The table holds density and volume per atom for 7 crystals of two elements. The values come from PET-OMAD-S calculations run in UPET 0.3.1. The formula alone determines the mean atomic mass given in the table.

```
crystal	structure	density (g/cm³)	mean atomic mass (u)	volume per atom (Å³)
HgTe	P3_121	9.123	164.1	29.866
V2Sn	I4/mmm	7.938	73.5	15.381
TiTe	NiAs type	7.114	87.7	20.478
GaP	NiAs type	4.996	50.3	16.734
Si7Pb	Cm	3.811	50.5	21.992
Si5Ge3	Pmm2	3.556	44.8	20.913
Na2O	Pn-3m	1.650	20.7	20.793
```

Volume per atom ranges from 15.381 Å³ for V2Sn to 29.866 Å³ for HgTe. Volume per atom does not follow mean atomic mass in any clear way across these crystals.